## Mean nearest-neighbour distance, density and formation energy of crystals of space group Pm: calculated values

For 10 crystals of space group Pm, the mean nearest-neighbour distance, density and formation energy were calculated with r2SCAN using VASP, and the values are given below.

<table>
<tr><th>crystal</th><th>mean nearest-neighbour distance (Å)</th><th>density (g/cm³)</th><th>formation energy (eV/atom)</th></tr>
<tr><td>Pt2WMo</td><td>2.740</td><td>18.128</td><td>-0.176</td></tr>
<tr><td>AlGaIn2Sb4</td><td>2.708</td><td>5.252</td><td>-0.219</td></tr>
<tr><td>W2Si3Ge</td><td>2.592</td><td>10.494</td><td>-0.179</td></tr>
<tr><td>Pd2Pt2Si3Ge</td><td>2.438</td><td>10.302</td><td>-0.570</td></tr>
<tr><td>Si5Ge3</td><td>2.369</td><td>3.530</td><td>0.018</td></tr>
<tr><td>Ni4SiGe3</td><td>2.310</td><td>7.715</td><td>-0.322</td></tr>
<tr><td>Ta4NbW3C4</td><td>2.151</td><td>14.717</td><td>-0.461</td></tr>
<tr><td>ScIn3N4</td><td>2.134</td><td>6.025</td><td>-0.569</td></tr>
<tr><td>Ta4NbV3C4</td><td>2.099</td><td>11.012</td><td>-0.626</td></tr>
<tr><td>AlGa3PN3</td><td>1.978</td><td>4.852</td><td>-0.597</td></tr>
</table>

A tendency is seen for the mean nearest-neighbour distance to rise with the formation energy: a higher formation energy mostly goes with a larger mean nearest-neighbour distance. One exception is given by Si5Ge3, whose formation energy (0.018 eV/atom) is higher than that of AlGaIn2Sb4 (-0.219 eV/atom) while its mean nearest-neighbour distance (2.369 Å) is smaller than that of AlGaIn2Sb4 (2.708 Å). Of all entries, Si5Ge3 has the highest formation energy, at 0.018 eV/atom, while Ta4NbV3C4 has the lowest, at -0.626 eV/atom.